# Point defects in crystals that contain arsenic: distance to the site's neighbours and change in volume per atom

These 9 point defects in crystals that contain arsenic are listed with their distance to the site's neighbours and change in volume per atom, which we calculated with SCAN in GPAW 26.7.0.

| crystal | crystal structure | defect | mean distance to neighbours (Å) | change in volume (%) |
|---|---|---|---|---|
| Ga2AsP | R3m | 12.5% Si | 2.3531 | −0.5 |
| Al4As3P | Pmm2 | 25% Pb | 2.7832 | 9.5 |
| Cu3AsSe4 | I-42m | 16.7% Zn | 2.4573 | 2.5 |
| Al2B3As5 | C2 | 16.7% Ge | 2.4479 | 5.2 |
| SrNi2As2 | I4/mmm | 25% P, +3% biaxial strain in the (001) plane | 2.2126 | −1.3 |
| GaInAs2 | P-4m2 | 25% Ge | 2.5399 | 0.1 |
| NaZnAs | P4/nmm | 25% Te, +2.25% biaxial strain in the (001) plane | 2.8181 | 2.6 |
| Ga6Sb2As3P | Pmm2 | 16.7% Sn | 2.7222 | 5.9 |
| Al2SbAs | P-4m2 | 25% Hg | 2.7238 | 2.6 |

The change in volume per atom spans from SrNi2As2 with 25% P, at −1.3 %, to Al4As3P with 25% Pb, at 9.5 %. Crystals with a larger change in volume per atom tend to have a larger distance to the site's neighbours as well, though not in every case.

Compare Ga6Sb2As3P with 16.7% Sn and NaZnAs with 25% Te. The change in volume per atom of Ga6Sb2As3P with 16.7% Sn is larger (5.9 % against 2.6 %), but its distance to the site's neighbours is smaller (2.7222 Å against 2.8181 Å). Al2B3As5 with 16.7% Ge and GaInAs2 with 25% Ge break the trend too: Al2B3As5 with 16.7% Ge has the larger change in volume per atom, 5.2 % against 0.1 %, yet its distance to the site's neighbours is smaller, 2.4479 Å against 2.5399 Å.